The table that follows reports the band gap, maximum atomic spin moment, surface energy and work function of 8 films that contain oxygen, each calculated with PBEsol in the unnamed plane-wave code.

| crystal | crystal structure | film | band gap (eV) | max. spin moment of an atom (μB) | surface energy (J/m²) | work function (eV) |
|---|---|---|---|---|---|---|
| TiAlO3(11-20) | R3c | 7.4 Å | 0.0 | 0.732 | 1.545 | 3.84 |
| VO2(110) | rutile | 6.4 Å | 0.0 | 0.837 | 0.357 | 5.25 |
| HfVO4(100) | P2_1 | 9.6 Å | 0.0 | 0.993 | 1.279 | 5.04 |
| TaVO4(010) | Cmmm | 10.0 Å | 0.0 | 1.335 | 0.625 | 4.74 |
| CrIn2TeO8(010) | Cmmm | 3.4 Å | 0.0 | 1.783 | 0.783 | 5.84 |
| Mn2ZnO6(10-11) | P-31m | 11.9 Å | 0.0 | 2.106 | 0.462 | 6.41 |
| Mg4VO5(001) | I4/m | 4.2 Å | 0.0 | 2.208 | 1.050 | 1.95 |
| TiFeO3(0001) | R-3 | 9.2 Å | 0.0 | 3.319 | 0.889 | 4.32 |

Of all the entries, TiAlO3(11-20) reaches the highest surface energy, 1.545 J/m², whereas VO2(110) shows the lowest, 0.357 J/m². Crystals with a higher surface energy tend to have a smaller work function. An exception is HfVO4(100): its surface energy is higher than that of TiFeO3(0001) (1.279 J/m² against 0.889 J/m²), yet its work function is larger (5.04 eV against 4.32 eV).